# Table of volume per atom and density for crystals that contain nitrogen

This table gives calculated values of the volume per atom and density for 10 crystals that contain nitrogen, obtained with MACE-MPA-0+D3(BJ) in MACE 0.3.16. The mean atomic mass is not a calculated result. It follows directly from the chemical formula.

```
crystal,structure,volume per atom (Å³),mean atomic mass (u),density (g/cm³)
Ca3SbN,Pm-3m,22.1,51.2,3.84
Mg2SiSnN4,C2,12.3,31.4,4.26
AlBN2,P-4m2,8.0,16.5,3.43
GaIn3N4,P-43m,14.6,58.8,6.69
KH2N,P4_2/ncm,12.9,13.8,1.78
Y2InN3,C2/m,13.8,55.8,6.71
GaAlN2,P3m1,11.0,31.2,4.73
AlGa7N8,Cm,11.3,39.2,5.76
GeSn2N4,P2_1/m,15.3,52.3,5.69
HfWN2O2,C2/m,14.2,70.4,8.22
```

HfWN2O2 has the highest density in the table (8.22 g/cm³). The lowest density is found for KH2N (1.78 g/cm³). Crystals with a higher density tend to have a higher mean atomic mass. GaAlN2 and Ca3SbN run against this tendency. Although the density of GaAlN2 is higher, 4.73 g/cm³ as against 3.84 g/cm³, its mean atomic mass (31.2 u) is lower than that of Ca3SbN (51.2 u). The lower density of Ca3SbN despite its heavier atoms follows from its volume per atom of 22.1 Å³, against 11.0 Å³ for GaAlN2. Density equals mean atomic mass divided by volume per atom, and here the volume ratio exceeds the mass ratio.